Calculated maximum atomic spin moment and gap between filled and empty levels for point defects in crystals that contain selenium

For 10 point defects in crystals that contain selenium, maximum atomic spin moment and gap between filled and empty levels were computed with PBEsol, using Quantum ESPRESSO 7.5, and are collected below.

```json
[
  {"crystal": "MgZnSe2", "crystal structure": "R3m", "defect": "7.14% P", "max. spin moment of an atom (μB)": 0.22, "gap between filled and empty levels (eV)": 0.000},
  {"crystal": "Cr2CdSe4", "crystal structure": "spinel", "defect": "Cr vacancy, cell of 27 atoms", "max. spin moment of an atom (μB)": 2.75, "gap between filled and empty levels (eV)": 0.000},
  {"crystal": "Mg3Pb3SeS5", "crystal structure": "P3m1", "defect": "In-doped, cell of 48 atoms", "max. spin moment of an atom (μB)": 0.20, "gap between filled and empty levels (eV)": 0.000},
  {"crystal": "Mg3Zn3Se4S2", "crystal structure": "P-4m2", "defect": "16.7% Fe", "max. spin moment of an atom (μB)": 3.12, "gap between filled and empty levels (eV)": 0.000},
  {"crystal": "Ca4Sb2Se", "crystal structure": "P-6m2", "defect": "25% Sn", "max. spin moment of an atom (μB)": 0.12, "gap between filled and empty levels (eV)": 0.000},
  {"crystal": "Al6Te2Se3S", "crystal structure": "–", "defect": "As-doped, sheet, cell of 36 atoms", "max. spin moment of an atom (μB)": 0.19, "gap between filled and empty levels (eV)": 0.222},
  {"crystal": "NaAl3H6Se2O14", "crystal structure": "R-3m", "defect": "H vacancy, cell of 25 atoms", "max. spin moment of an atom (μB)": 0.61, "gap between filled and empty levels (eV)": 0.570},
  {"crystal": "MgCdSeS", "crystal structure": "R3m", "defect": "P-doped, cell of 28 atoms", "max. spin moment of an atom (μB)": 0.31, "gap between filled and empty levels (eV)": 0.081},
  {"crystal": "Cs2Se", "crystal structure": "Pnma", "defect": "H interstitial, cell of 25 atoms", "max. spin moment of an atom (μB)": 0.21, "gap between filled and empty levels (eV)": 0.409},
  {"crystal": "K2CdSe2O6", "crystal structure": "R-3m", "defect": "12.5% Sr", "max. spin moment of an atom (μB)": 0.13, "gap between filled and empty levels (eV)": 0.441}
]
```

Those that contain magnesium, 4 in number, average a gap between filled and empty levels of 0.020 eV. For the other crystals the mean is 0.274 eV. Knowing the maximum atomic spin moment of a crystal here says little about its gap between filled and empty levels.